**Maximum shift of a host atom, gap between filled and empty levels and defect formation energy across a set of oxygen interstitials**

Calculated values of maximum shift of a host atom, gap between filled and empty levels and defect formation energy for 6 oxygen interstitials are collected in the table. The calculations used r2SCAN+D3(BJ) in the unnamed plane-wave code.

| crystal | crystal structure | defect | max. shift of a host atom (Å) | gap between filled and empty levels (eV) | defect formation energy (eV) |
|---|---|---|---|---|---|
| WMoSe2S2 | P3m1 | O interstitial, cell of 37 atoms | 1.652 | 0.179 | 0.09 |
| Mo2SBr2 | Cmcm | O interstitial, cell of 31 atoms | 1.013 | 1.097 | 0.78 |
| Th2SiGeO8 | I-4m2 | O interstitial, cell of 49 atoms | 0.971 | 5.009 | 1.41 |
| In2Ge2O7 | Fd-3m | O interstitial, cell of 45 atoms | 0.930 | 2.378 | 2.19 |
| MgZnO2 | P3m1 | O interstitial, cell of 37 atoms | 0.801 | 2.248 | 1.70 |
| ZrSiC2 | R3m | O interstitial, cell of 65 atoms | 0.564 | 1.185 | -2.76 |

Of the crystals in the table, the O interstitial in Th2SiGeO8 has the largest gap between filled and empty levels, 5.009 eV, and the O interstitial in WMoSe2S2 the smallest gap between filled and empty levels, 0.179 eV. As a rule, a larger gap between filled and empty levels goes with a higher defect formation energy in this table. Against the trend, the defect formation energy of the O interstitial in Th2SiGeO8 (1.41 eV) is lower than that of the O interstitial in In2Ge2O7 (2.19 eV), even though the gap between filled and empty levels of the O interstitial in Th2SiGeO8 is larger, 5.009 eV against 2.378 eV. On average, the gap between filled and empty levels is 3.212 eV for the 3 crystals that contain oxygen and 0.820 eV for the others. The defects are neutral, and their energies are for atoms exchanged with the pure elements.